## Computed elastic constant C11 and lattice parameter a for crystals with the rock-salt structure

Using VASP, I obtained the elastic constant C11 and lattice parameter a of 11 crystals with the rock-salt structure at the r2SCAN+rVV10 level. These calculated values are listed in the table.

```
crystal,C11 (GPa),a (Å)
VN,682,4.1036
NbC,675,4.5018
HfN,644,4.5049
ZrN,572,4.5807
ZrC,486,4.7055
CdO,239,4.7079
LiCl,69,5.0748
ZrSi,271,5.3919
ZrAs,315,5.4483
GeSe,184,5.5984
CdSe,129,5.6660
```

In this set, the elastic constant C11 is highest for VN and lowest for LiCl, at 682 GPa and 69 GPa respectively. On the whole, the elastic constant C11 falls as the lattice parameter a rises: where the lattice parameter a is larger, the elastic constant C11 is mostly lower. An exception is ZrAs: its lattice parameter a of 5.4483 Å is larger than that of CdO (4.7079 Å), but its elastic constant C11 is higher, 315 GPa compared with 239 GPa. The mean elastic constant C11 is 633 GPa among the 3 crystals that contain nitrogen and 296 GPa among those that do not. With lattice parameters a of 4.7055 Å and 4.7079 Å, ZrC and CdO are almost alike in this respect. Their elastic constants C11, however, are distinctly different: 486 GPa and 239 GPa.